Crystals that contain potassium: calculated minimum direct gaps

For 15 crystals that contain potassium, the table reports minimum direct gaps as obtained from calculations with PBE0@PBE. These calculations were carried out in GPAW. All calculations start from structures that had been relaxed with PBE. Unlike the other columns, the mean atomic mass comes from the formula alone.

```
crystal	minimum direct gap (eV)	mean atomic mass (u)
KBiS2 (R-3m)	3.081	78
KAgPdBr4 (Pmmm)	3.036	82
K2Zn3P2I2 (Ima2)	3.966	66
KLiTa2O6 (Pmm2)	4.812	50
KNbO3 (Amm2)	5.588	36
K3BrCl2 (Immm)	6.559	45
KLaZr2O6 (Pmm2)	6.356	46
K2Zn3P2Cl2 (Ima2)	3.729	45
K2Zn3P2Br2 (Ima2)	3.793	55
KHf2BiO6 (P4/mmm)	4.913	70
K2TaNbO6 (P4/mmm)	4.277	45
KLaPdO3 (C2/m)	3.235	55
KBiO2 (R-3m)	3.522	70
KCl (rock salt)	7.098	37
K2Ca2SbAs (P4mm)	2.647	59
```

The data show a tendency for the mean atomic mass and the minimum direct gap to move in opposite directions. A crystal with a higher mean atomic mass mostly has a smaller minimum direct gap. The trend does not hold for KHf2BiO6 relative to K2Zn3P2Cl2. The mean atomic mass is higher for KHf2BiO6 (70 u) than for K2Zn3P2Cl2 (45 u). The minimum direct gap of KHf2BiO6 (4.913 eV) is nonetheless larger than that of K2Zn3P2Cl2 (3.729 eV). In the series K2Zn3P2Cl2 3.729 eV, K2Zn3P2Br2 3.793 eV, K2Zn3P2I2 3.966 eV, one element moves down a group while the rest stays fixed. The minimum direct gap rises at every step.